**Calculated change in volume per atom, maximum atomic spin moment, distance to the site's neighbours and gap between filled and empty levels for nitrogen-doped crystals that contain oxygen**

For 10 nitrogen-doped crystals that contain oxygen I calculated the change in volume per atom, maximum atomic spin moment, distance to the site's neighbours and gap between filled and empty levels with PBEsol, using GPAW 26.7.0, and collected the results below.

| crystal | crystal structure | defect | change in volume (%) | max. spin moment of an atom (μB) | mean distance to neighbours (Å) | gap between filled and empty levels (eV) |
|---|---|---|---|---|---|---|
| GeO2 | rutile | N-doped, cell of 24 atoms | 0.876 | 0.299 | 1.922 | 0.59 |
| SiGeO4 | P2_1 | N-doped, cell of 24 atoms | 0.348 | 0.296 | 1.784 | 0.95 |
| Ge3SnO8 | Cmmm | N-doped, cell of 24 atoms | 0.891 | 0.290 | 1.963 | 0.57 |
| SiO2 | P1 | N-doped, cell of 24 atoms | 1.065 | 0.283 | 1.711 | 0.87 |
| Zn2Sn3O8 | P6_3mc | N-doped, cell of 26 atoms | 0.215 | 0.253 | 2.084 | 0.24 |
| ZrO2 | P4_2/nmc | N-doped, cell of 24 atoms | 0.667 | 0.225 | 2.082 | 0.17 |
| W3MoO12 | P4 | N-doped, cell of 32 atoms | 0.592 | 0.215 | 1.795 | 0.00 |
| Zn4SiGeO8 | P3m1 | N-doped, cell of 28 atoms | −0.230 | 0.185 | 1.723 | 0.00 |
| ScAlCu2O4 | P-3m1 | N-doped, cell of 32 atoms | 0.212 | 0.172 | 1.772 | 0.00 |
| MgZn4O5 | Cm | N-doped, cell of 30 atoms | −0.066 | 0.149 | 1.932 | 0.00 |

For the 3 crystals that contain silicon, the gap between filled and empty levels averages 0.61 eV. The others average 0.22 eV. There is a rough trend. A larger maximum atomic spin moment usually comes with a larger gap between filled and empty levels. This does not hold for N-doped GeO2 and N-doped SiGeO4, though: the maximum atomic spin moment of N-doped GeO2 is larger (0.299 μB compared with 0.296 μB), yet its gap between filled and empty levels is smaller than that of N-doped SiGeO4 (0.59 eV compared with 0.95 eV).